Calculated values of the substitution energy and distance to the site's neighbours for 12 point defects in crystals that contain ruthenium are collected in the table. The calculations used r2SCAN in VASP 6.6.1.

<table>
<tr><th>crystal</th><th>crystal structure</th><th>defect</th><th>substitution energy (eV)</th><th>mean distance to neighbours (Å)</th></tr>
<tr><td>CaRuO3</td><td>P6_322</td><td>Na-doped, cell of 30 atoms</td><td>3.46</td><td>2.4082</td></tr>
<tr><td>Ru4Si3Ge</td><td>R3</td><td>In-doped, cell of 32 atoms</td><td>1.40</td><td>2.7970</td></tr>
<tr><td>Al2Ru</td><td>I4/mmm</td><td>Ge-doped, cell of 48 atoms</td><td>1.13</td><td>2.8038</td></tr>
<tr><td>RuB2</td><td>Pmmn</td><td>Co-doped, cell of 24 atoms</td><td>1.08</td><td>2.1235</td></tr>
<tr><td>ZrRuP</td><td>P-62m</td><td>As-doped, cell of 27 atoms</td><td>0.72</td><td>2.6970</td></tr>
<tr><td>Ru</td><td>hcp</td><td>Be-doped, cell of 36 atoms</td><td>0.56</td><td>2.6711</td></tr>
<tr><td>MnRu2Sb</td><td>Heusler</td><td>Cr-doped, cell of 32 atoms</td><td>0.43</td><td>2.6502</td></tr>
<tr><td>AlCuRu</td><td>half-Heusler</td><td>Ga-doped, cell of 24 atoms</td><td>0.33</td><td>2.4320</td></tr>
<tr><td>IrRu5</td><td>R32</td><td>Pt-doped, cell of 24 atoms</td><td>0.31</td><td>2.7003</td></tr>
<tr><td>Ru4SiGe3</td><td>R3</td><td>Al-doped, cell of 32 atoms</td><td>-0.12</td><td>2.5107</td></tr>
<tr><td>Zr4Ru2N</td><td>Fd-3m</td><td>Hf-doped, cell of 28 atoms</td><td>-0.27</td><td>2.6929</td></tr>
<tr><td>TiAlRu2</td><td>Heusler</td><td>Si-doped, cell of 32 atoms</td><td>-0.59</td><td>2.5840</td></tr>
</table>

Of all the crystals listed, Na-doped CaRuO3 has the highest substitution energy (3.46 eV) and Si-doped TiAlRu2 the lowest (-0.59 eV). For these crystals, the distance to the site's neighbours does not follow the substitution energy in any clear way. Defect energies in this section assume neutral defects and atoms exchanged with the pure elements.